### Results for crystals of space group Pn-3m: entropy at 298 K and lattice parameter a

This table collects our PBEsol results for the entropy at 298 K and lattice parameter a of 7 crystals of space group Pn-3m. We run all calculations in VASP.

| crystal | entropy at 298 K (J/(K·mol of atoms)) | a (Å) |
|---|---|---|
| Ni2SiGe3 | 30.3 | 5.603 |
| KNa3O2 | 29.7 | 5.801 |
| NaLi3S2 | 24.4 | 5.941 |
| Al3GaAu2 | 32.7 | 6.011 |
| NaLi3Te2 | 33.8 | 6.707 |
| Ca3MgGe2 | 35.6 | 6.964 |
| Na3LiTe2 | 39.9 | 7.097 |

The entropy at 298 K tends to rise with the lattice parameter a: where the lattice parameter a is larger, the entropy at 298 K is mostly higher too. NaLi3S2 and Ni2SiGe3 go against this tendency. The lattice parameter a of NaLi3S2 is larger (5.941 Å against 5.603 Å), yet its entropy at 298 K is lower (24.4 J/(K·mol of atoms) against 30.3 J/(K·mol of atoms)). Of all entries, Na3LiTe2 shows the highest entropy at 298 K (39.9 J/(K·mol of atoms)) and NaLi3S2 the lowest entropy at 298 K (24.4 J/(K·mol of atoms)).